**Band gaps computed for crystals that contain mercury**

For 9 crystals that contain mercury, band gaps were calculated with B3LYP using VASP 6.6.1 and are tabulated below. The crystal structures had been relaxed with LDA before these calculations. Mean atomic masses follow from the formulas, not from the calculations.

| crystal | structure | mean atomic mass (u) | band gap (eV) |
|---|---|---|---|
| Mg2CdHg2S5 | I-4m2 | 72.25 | 2.32 |
| ZnHgSe2 | R3m | 105.98 | 1.14 |
| Mg3Cd4HgSe8 | Pm | 84.68 | 2.25 |
| Mg2CdHg2Te5 | I-4m2 | 120.02 | 1.64 |
| HgCdSe2 | P-4m2 | 117.74 | 1.02 |
| Cs2HgF4 | I4/mmm | 77.49 | 4.04 |
| Cd2Hg2Te2SeS | Pmm2 | 124.03 | 0.95 |
| Mg2CdHg2Se5 | I-4m2 | 95.71 | 1.71 |
| ZnHgS2 | R3m | 82.52 | 1.86 |

Of all entries, Cs2HgF4 has the largest band gap and Cd2Hg2Te2SeS the smallest band gap, at 4.04 eV and 0.95 eV. On the whole, the mean atomic mass is lower where the band gap is larger. Compared with ZnHgS2, Mg3Cd4HgSe8 has the larger band gap (2.25 eV against 1.86 eV), yet its mean atomic mass of 84.68 u is higher than the 82.52 u of ZnHgS2. Mean band gap: 1.41 eV for the 5 crystals that contain selenium, 2.46 eV for the rest. Along Mg2CdHg2S5 2.32 eV, Mg2CdHg2Se5 1.71 eV, Mg2CdHg2Te5 1.64 eV, where one element descends its group, the band gap falls steadily. Whether all of these crystals can be made does not follow from the calculations. Some are known only on paper.